Listed below are the substitution energy and distance to the site's neighbours of 8 point defects in crystals that contain oxygen. All values were calculated at the HSE06 level, with the unnamed code used throughout.

| crystal | crystal structure | defect | substitution energy (eV) | mean distance to neighbours (Å) |
|---|---|---|---|---|
| LaVO4 | P2_1/c | Nb-doped, cell of 24 atoms | -0.1 | 1.84 |
| TiZnO3 | R-3 | Cd-doped, cell of 40 atoms | 1.0 | 2.26 |
| BaTiO3 | R3m | Si-doped, cell of 35 atoms | 9.9 | 2.43 |
| LiNbO2 | P6_3/mmc | Se-doped, cell of 32 atoms | 5.0 | 2.43 |
| TaNO | C2/m | Na-doped, cell of 48 atoms | 7.2 | 2.53 |
| Ba2LaNbO6 | C2/m | P-doped, cell of 40 atoms | 6.5 | 2.54 |
| La3GaO | Pm-3m | S-doped, cell of 35 atoms | 2.8 | 2.68 |
| Ba3SnO | Pm-3m | Ge-doped, cell of 35 atoms | 0.8 | 3.83 |

- The distance to the site's neighbours ranges from 1.84 Å for Nb-doped LaVO4 to 3.83 Å for Ge-doped Ba3SnO.
- The distance to the site's neighbours and the substitution energy appear to be unrelated within this set.
- Averaged over the 3 crystals that contain barium, the distance to the site's neighbours is 2.93 Å. For the remaining crystals, the average is 2.35 Å.